## Crystals that contain nickel compared by density and formation energy

The table lists the density and formation energy of 10 crystals that contain nickel, calculated with PET-OMat-S in UPET 0.3.1.

\begin{tabular}{lrrr}
\hline
crystal & structure & density (g/cm³) & formation energy (eV/atom) \\
\hline
Mn2CoNiSi2 & P-6m2 & 6.9 & -0.440 \\
Ni2Si & P-62m & 7.3 & -0.544 \\
CoNiAsP & Pmm2 & 7.1 & -0.348 \\
Co2NiAg & P4/mmm & 9.4 & 0.327 \\
Mn2Fe2Ni3Pt & Amm2 & 9.9 & -0.080 \\
NiIr & P-3m1 & 16.0 & 0.087 \\
NiPdSiGe & P2\_1 & 7.6 & -0.310 \\
Fe2NiSi & F-43m & 7.4 & -0.312 \\
NiCu2 & Immm & 9.0 & 0.018 \\
La2InNiSb4 & P-4m2 & 7.4 & -0.617 \\
\hline
\end{tabular}

Of these, NiIr has the highest density (16.0 g/cm³) and Mn2CoNiSi2 the lowest density (6.9 g/cm³). Where the formation energy is higher, the density tends to be higher as well. CoNiAsP and La2InNiSb4 go against it. Although the formation energy of CoNiAsP (-0.348 eV/atom) is higher than that of La2InNiSb4 (-0.617 eV/atom), its density (7.1 g/cm³) is lower than the 7.4 g/cm³ of La2InNiSb4. For the 4 crystals that contain silicon, the mean density is 7.3 g/cm³. For the rest it is 9.8 g/cm³.